# Work function and density of states near the Fermi level for films with (11-20) faces

The data cover 7 films with (11-20) faces. Their work function and density of states near the Fermi level were computed in SIESTA 5.4.2 at the vdW-DF level. A prior relaxation with PBE provided the structures for these calculations.

| crystal | crystal structure | film | work function (eV) | DOS within 0.2 eV of the Fermi level (states/eV per atom) |
|---|---|---|---|---|
| Co2NiSiGe(11-20) | P-6m2 | 7.6 Å | 4.589 | 1.1 |
| MoSiC2(11-20) | P3m1 | 4.7 Å | 4.551 | 0.5 |
| Al2CuAg(11-20) | R3m | 4.3 Å | 4.030 | 0.4 |
| NbN(11-20) | WC type | 5.9 Å | 3.691 | 0.7 |
| Ti2CN(11-20) | R-3m | 9.1 Å | 3.415 | 0.5 |
| ZrHfCN(11-20) | R3m | 9.8 Å | 2.932 | 0.4 |
| ZrAl(11-20) | WC type | 7.7 Å | 2.840 | 0.8 |

The density of states near the Fermi level varies without a clear pattern when the crystals are compared by work function.